Computed values for crystals of four elements: maximum zone-centre phonon frequency without LO shift, mean nearest-neighbour distance and minimum direct gap

The table below lists the calculated maximum zone-centre phonon frequency without LO shift, mean nearest-neighbour distance and minimum direct gap of 6 crystals of four elements, obtained with PBE in VASP.

| crystal | structure | max. phonon at Γ, no LO shift (cm⁻¹) | mean nearest-neighbour distance (Å) | minimum direct gap (eV) |
|---|---|---|---|---|
| BaYbPBr | R3m | 228.87 | 3.0382 | 1.5 |
| ZnHgSeS | P3m1 | 274.06 | 2.4840 | 0.2 |
| CaPb2TeO6 | Fm-3m | 748.80 | 2.1759 | 2.5 |
| ZrSnPb2O6 | Cm | 677.22 | 2.1282 | 2.3 |
| Fe2SnPbO6 | R3 | 586.21 | 2.0230 | 0.5 |
| Li2NbSbO6 | Amm2 | 849.17 | 1.9148 | 1.5 |

The mean nearest-neighbour distance spans from 1.9148 Å for Li2NbSbO6 up to 3.0382 Å for BaYbPBr. Broadly, crystals with a larger mean nearest-neighbour distance tend to have a lower maximum zone-centre phonon frequency without LO shift. CaPb2TeO6 does not fit this tendency: its mean nearest-neighbour distance is larger than that of Fe2SnPbO6 (2.1759 Å against 2.0230 Å), yet its maximum zone-centre phonon frequency without LO shift is higher (748.80 cm⁻¹ against 586.21 cm⁻¹).